# Calculated effective electron mass and minimum direct gap for crystals that contain oxygen

We calculate the effective electron mass and minimum direct gap of 13 crystals that contain oxygen with r2SCAN+rVV10, running VASP 6.6.1, and collect the results in this table. A prior relaxation with PBE provides the crystal structures for these calculations. The mean atomic mass column needs only the formula of each crystal, not a calculation.

\begin{tabular}{lrrrr}
\hline
crystal & structure & mean atomic mass (u) & electron mass (mₑ) & minimum direct gap (eV) \\
\hline
SnCO4 & Cc & 32.5 & 0.57 & 2.39 \\
LaYAl2O6 & P4/mmm & 37.8 & 0.52 & 3.75 \\
ScAlO3 & Cm & 24.0 & 2.15 & 4.90 \\
Sr2ZrPbO6 & C2/m & 57.0 & 0.38 & 2.35 \\
ZnCO3 & R-3c & 25.1 & 0.65 & 5.07 \\
LiBiO3 & R-3c & 52.8 & 0.55 & 0.83 \\
CsLiH4SO5 & Cm & 21.3 & 1.16 & 5.31 \\
LaYAl2O6 & I-42m & 37.8 & 0.64 & 4.16 \\
SiO2 & P3\_121 & 20.0 & 0.49 & 6.42 \\
WMoO6 & Amm2 & 47.0 & 0.49 & 1.95 \\
TiSnPb2O6 & Amm2 & 67.7 & 0.47 & 2.13 \\
SiGeO4 & C222\_1 & 27.5 & 0.59 & 4.89 \\
ZrTiGe2O6 & Amm2 & 38.0 & 0.40 & 1.84 \\
\hline
\end{tabular}

- At 6.42 eV, the minimum direct gap of SiO2 is the largest in the table. LiBiO3 sits at the other end with 0.83 eV.
- The data show a tendency for the mean atomic mass to fall as the minimum direct gap rises, so crystals with a larger minimum direct gap mostly show a lower mean atomic mass.
- The tendency does not hold for Sr2ZrPbO6 and ZrTiGe2O6. Although Sr2ZrPbO6 has a larger minimum direct gap (2.35 eV, against 1.84 eV for ZrTiGe2O6), its mean atomic mass of 57.0 u is higher than the 38.0 u of ZrTiGe2O6.
- The minimum direct gap of TiSnPb2O6 (2.13 eV) is larger than that of LiBiO3 (0.83 eV), and still the mean atomic mass of TiSnPb2O6, 67.7 u, is higher than the 52.8 u of LiBiO3. This pair also runs against the tendency.
- The minimum direct gap hardly separates SnCO4 (2.39 eV) from Sr2ZrPbO6 (2.35 eV), yet their mean atomic masses differ clearly, at 32.5 u and 57.0 u.